### Computed net spin moment per atom and density of states near the Fermi level, films with (110) faces that contain ruthenium

The table lists net spin moment per atom and density of states near the Fermi level for 12 films with (110) faces that contain ruthenium, calculated with PBEsol in VASP 6.6.1.

```
crystal	crystal structure	film	net moment per atom (μB)	DOS within 0.2 eV of the Fermi level (states/eV per atom)
VNi2RuSi4(110)	–	8 Å, V at the surface	0.2	0.493
TiTaCoRu(110)	P4mm	6.4 Å	0.1	0.771
Ta10CoRuMo8(110)	–	9 Å, Ru at the surface	0.0	0.804
CoRuSiGe(110)	P4mm	6.6 Å	0.1	0.828
Al6Co4Ni5Ru5(110)	–	10 Å, Co at the surface	0.5	0.941
Fe2Ni3Ru(110)	P4/mmm	5.3 Å	1.2	1.099
CoNiRu2(110)	Pmmm	8.4 Å	0.3	1.385
Co3IrRu(110)	I4mm	7.4 Å	0.9	1.418
Fe2NiRu(110)	P4/mmm	4.2 Å	1.4	1.429
FeRu2Sn(110)	Heusler	4.3 Å	0.7	1.431
Co2Rh2Ru(110)	I4/mmm	3.7 Å	0.9	1.518
CoRu2Sn(110)	Heusler	4.3 Å	0.6	1.618
```

The density of states near the Fermi level spans 0.493 states/eV per atom (VNi2RuSi4(110)) to 1.618 states/eV per atom (CoRu2Sn(110)). Crystals with a larger net spin moment per atom mostly have a higher density of states near the Fermi level. Fe2Ni3Ru(110) and CoRu2Sn(110) run against this: Fe2Ni3Ru(110) has the larger net spin moment per atom (1.2 μB against 0.6 μB), yet its density of states near the Fermi level is lower, 1.099 states/eV per atom against 1.618 states/eV per atom.